## Table of density, maximum atomic spin moment and mean nearest-neighbour distance for crystals that contain cobalt

The following table gives calculated density, maximum atomic spin moment and mean nearest-neighbour distance for 18 crystals that contain cobalt. The calculations used LDA as implemented in CP2K.

| crystal | structure | density (g/cm³) | max. spin moment of an atom (μB) | mean nearest-neighbour distance (Å) |
|---|---|---|---|---|
| Fe5Co2Ni3 | P2/m | 9.0 | 2.62 | 2.4511 |
| LaCo2As2 | I4/mmm | 8.3 | 0.80 | 2.4757 |
| ZnCo3NiCu3 | P-6m2 | 9.5 | 1.51 | 2.4384 |
| FeCoSb4 | Fdd2 | 8.6 | 0.92 | 2.5215 |
| Mn2CoNiP2 | Pmn2_1 | 7.5 | 2.62 | 2.1997 |
| ZnCo3C | Pm-3m | 8.6 | 0.34 | 1.9802 |
| YCo5 | P6/mmm | 8.3 | 1.49 | 2.4411 |
| TiCo6SiGe5 | P6mm | 8.4 | 0.00 | 2.3816 |
| Co4Si3Ge | Pm | 7.2 | 0.00 | 2.2490 |
| CoO | rock salt | 7.1 | 2.51 | 2.0640 |
| VAlCo2 | Heusler | 7.3 | 0.83 | 2.4344 |
| CoS | P4/nmm | 5.2 | 0.21 | 2.1413 |
| Al2CoCu | P4/mmm | 6.3 | 0.00 | 2.4485 |
| MnCoSi | P6_3/mmc | 7.4 | 2.35 | 2.3080 |
| Co3Pb2 | R-3m | 12.6 | 1.33 | 2.5144 |
| Al2CoO4 | spinel | 4.6 | 2.61 | 1.9001 |
| MgCoO2 | P3m1 | 4.2 | 2.55 | 1.9327 |
| CoNi2 | CdI2 type | 9.7 | 1.71 | 2.4223 |

The maximum atomic spin moment hardly distinguishes Fe5Co2Ni3 from Al2CoO4, at 2.62 μB and 2.61 μB, whereas the mean nearest-neighbour distance differs clearly: 2.4511 Å against 1.9001 Å. Knowing the maximum atomic spin moment of one of these crystals gives little indication of its mean nearest-neighbour distance. Of the entries, 3 contain oxygen. Their maximum atomic spin moment averages 2.56 μB, against 1.12 μB for the others.